### Computed outward shift of the neighbours and maximum shift of a host atom for germanium vacancies

The table lists the outward shift of the neighbours and maximum shift of a host atom of 8 germanium vacancies. All values were calculated with Tersoff in LAMMPS 22 Jul 2025.

| crystal | crystal structure | defect | mean outward shift of neighbours (Å) | max. shift of a host atom (Å) |
|---|---|---|---|---|
| SiGe | P3m1 | Ge vacancy (site 1 of 3), +1.5% biaxial strain in the (0001) plane, cell of 23 atoms | 0.16 | 0.167 |
| Si5Ge3 | Pm | Ge vacancy (site 6 of 6), cell of 31 atoms | 0.15 | 0.814 |
| Si5Ge7 | Cm | Ge vacancy (site 7 of 7), cell of 35 atoms | 0.18 | 0.221 |
| SiGe3 | P3m1 | Ge vacancy (site 2 of 6), cell of 31 atoms | 0.08 | 0.107 |
| Si7Ge | R3 | Ge vacancy, cell of 31 atoms | −0.42 | 1.176 |
| Si3Ge | R3 | Ge vacancy (site 2 of 3), cell of 23 atoms | 0.21 | 0.241 |
| Ge | R-3m | Ge vacancy, +1.6% biaxial strain in the (111) plane, cell of 31 atoms | 0.21 | 0.231 |
| Si11Ge | P-4m2 | Ge vacancy, cell of 47 atoms | 0.16 | 0.160 |

The outward shift of the neighbours does not follow the maximum shift of a host atom in any clear way.